Here I report calculated formation energy, c-axis product of resistivity and mean free path and lattice parameter a for 9 crystals of space group P4mm that contain ruthenium. All values come from PBE calculations carried out in VASP 6.6.1. Some of these crystals exist only on paper, and calculations like mine do not show whether all of them can be made.

| crystal | formation energy (eV/atom) | c-axis product of resistivity and mean free path (×10⁻¹⁶ Ω m²) | a (Å) |
|---|---|---|---|
| TiTaCoRu | -0.400 | 13.210 | 3.080 |
| TiTaCuRu | -0.246 | 33.284 | 3.075 |
| Al3NiPtRu | -0.794 | 31.591 | 3.058 |
| Al3NiIrRu | -0.786 | 26.062 | 3.005 |
| TiTaAlRu | -0.321 | 21.082 | 2.969 |
| Al3CoNiRu | -0.647 | 26.820 | 2.955 |
| TiCoRuW | -0.180 | 12.106 | 2.927 |
| NiAgRu2 | 0.240 | 12.666 | 2.723 |
| PtRhRu2 | -0.003 | 6.872 | 2.710 |

TiTaCuRu shows the largest c-axis product of resistivity and mean free path in the table, 33.284 ×10⁻¹⁶ Ω m², while PtRhRu2 shows the smallest, 6.872 ×10⁻¹⁶ Ω m². I observe a tendency for the lattice parameter a to increase along with the c-axis product of resistivity and mean free path, with some exceptions. An exception: Al3CoNiRu has a larger c-axis product of resistivity and mean free path than TiTaCoRu (26.820 ×10⁻¹⁶ Ω m² against 13.210 ×10⁻¹⁶ Ω m²), yet its lattice parameter a of 2.955 Å is smaller than the 3.080 Å of TiTaCoRu. Among the crystals, 4 contain aluminium. Their mean c-axis product of resistivity and mean free path is 26.389 ×10⁻¹⁶ Ω m², compared with 15.628 ×10⁻¹⁶ Ω m² for the others.